Electron affinity, ionisation energy and minimum direct gap for a set of films with (110) faces

For 12 films with (110) faces, the table gives electron affinity, ionisation energy and minimum direct gap as calculated with r2SCAN+D3(BJ) in VASP 6.6.1. Relaxation of the structures was done separately, with PBE.

<table>
<tr><th>crystal</th><th>crystal structure</th><th>film</th><th>electron affinity (eV)</th><th>ionisation energy (eV)</th><th>minimum direct gap (eV)</th></tr>
<tr><td>InAs(110)</td><td>–</td><td>9 Å, As at the surface</td><td>4.09</td><td>5.161</td><td>1.1</td></tr>
<tr><td>Ba2S3(110)</td><td>I4_1md</td><td>8.6 Å</td><td>1.81</td><td>4.296</td><td>2.5</td></tr>
<tr><td>InSb(110)</td><td>–</td><td>9 Å, Sb at the surface</td><td>3.84</td><td>4.791</td><td>1.0</td></tr>
<tr><td>Li2Te(110)</td><td>antifluorite</td><td>11.5 Å</td><td>2.29</td><td>5.380</td><td>3.2</td></tr>
<tr><td>TlAs(110)</td><td>–</td><td>9 Å, As at the surface</td><td>4.49</td><td>4.884</td><td>0.4</td></tr>
<tr><td>GeSe2(110)</td><td>I-42d</td><td>12.9 Å</td><td>4.70</td><td>6.402</td><td>1.7</td></tr>
<tr><td>In2SbAs(110)</td><td>–</td><td>9 Å, As at the surface</td><td>4.16</td><td>4.949</td><td>0.8</td></tr>
<tr><td>BAs(110)</td><td>zinc blende</td><td>20.4 Å</td><td>4.71</td><td>5.261</td><td>1.8</td></tr>
<tr><td>ZnO(110)</td><td>rock salt</td><td>10.7 Å</td><td>4.92</td><td>5.198</td><td>0.4</td></tr>
<tr><td>SnC(110)</td><td>zinc blende</td><td>9.0 Å, H-capped</td><td>2.71</td><td>4.683</td><td>2.0</td></tr>
<tr><td>Tl2AsP(110)</td><td>–</td><td>9 Å, P at the surface</td><td>4.64</td><td>5.095</td><td>0.5</td></tr>
<tr><td>AlCuS2(110)</td><td>I-42d</td><td>7.5 Å</td><td>3.64</td><td>5.665</td><td>2.3</td></tr>
</table>

For BAs(110), electron affinity 4.71 eV and minimum direct gap 1.8 eV, for Tl2AsP(110), 4.64 eV and 0.5 eV: close in electron affinity, clearly apart in minimum direct gap. The minimum direct gap mostly falls as the electron affinity rises: a larger electron affinity tends to mean a smaller minimum direct gap.

Exceptions exist. For BAs(110), the electron affinity is 4.71 eV and the minimum direct gap 1.8 eV, for In2SbAs(110) they are 4.16 eV and 0.8 eV, so the electron affinity of BAs(110) is larger while its minimum direct gap is larger. Averaged over the 5 crystals that contain arsenic, the minimum direct gap is 0.9 eV, against 1.9 eV for the others.